The values of bulk modulus, Young's modulus, maximum zone-centre phonon frequency without LO shift and volume per atom in the table come from MACE-MPA-0 calculations in MACE on 10 crystals of space group Pmmm.

<table>
<tr><th>crystal</th><th>bulk modulus (GPa)</th><th>Young's modulus (GPa)</th><th>max. phonon at Γ, no LO shift (cm⁻¹)</th><th>volume per atom (Å³)</th></tr>
<tr><td>Hf3Al5</td><td>119.37</td><td>184</td><td>323.1</td><td>17.886</td></tr>
<tr><td>Al7NiCu4</td><td>102.50</td><td>131</td><td>439.3</td><td>15.778</td></tr>
<tr><td>Al6Cu5Rh</td><td>132.82</td><td>101</td><td>332.8</td><td>13.214</td></tr>
<tr><td>VNiPt</td><td>235.71</td><td>261</td><td>240.7</td><td>13.184</td></tr>
<tr><td>MnCo4Pd2Pt</td><td>173.51</td><td>221</td><td>216.0</td><td>13.155</td></tr>
<tr><td>Fe2NiPt</td><td>188.87</td><td>207</td><td>219.1</td><td>12.871</td></tr>
<tr><td>Mn2Fe2Ni3Pd</td><td>152.25</td><td>207</td><td>259.6</td><td>12.375</td></tr>
<tr><td>Co3Pd</td><td>178.68</td><td>234</td><td>218.1</td><td>12.237</td></tr>
<tr><td>ZrHfNb2N4</td><td>272.02</td><td>241</td><td>514.2</td><td>11.536</td></tr>
<tr><td>Si3SnO8</td><td>245.53</td><td>382</td><td>939.9</td><td>9.227</td></tr>
</table>

The volume per atom ranges from 9.227 Å³ for Si3SnO8 to 17.886 Å³ for Hf3Al5. A larger volume per atom tends to go with a lower bulk modulus in this set. VNiPt and Mn2Fe2Ni3Pd run against this tendency: VNiPt has the larger volume per atom of the two (13.184 Å³ against 12.375 Å³), yet its bulk modulus, 235.71 GPa, is higher than that of Mn2Fe2Ni3Pd, 152.25 GPa. A volume per atom of 13.214 Å³ for Al6Cu5Rh and 13.184 Å³ for VNiPt puts the two close together, but the bulk modulus sets them apart: 132.82 GPa against 235.71 GPa.